Listed here are 8 single layers with their ionisation energy, minimum direct gap and electron affinity, calculated with revPBE in GPAW. We took the structures from earlier relaxations with r2SCAN.

```
crystal	ionisation energy (eV)	minimum direct gap (eV)	electron affinity (eV)
GeAsSe	5.571	2.0	3.6
Al3TeSeS	5.557	1.9	3.7
Ga3TeSeS	5.542	1.9	3.7
SnAsSe	5.710	1.8	4.0
In3TeSeS	5.685	1.6	4.2
BiSbSe3	5.511	1.1	4.8
BiSbTe3	5.097	1.1	4.3
PbAsSe	5.636	0.8	4.8
```

Across the table, the ionisation energy does not predict the electron affinity in any clear way. Of all entries, SnAsSe has the highest ionisation energy (5.710 eV). BiSbTe3 has the lowest (5.097 eV).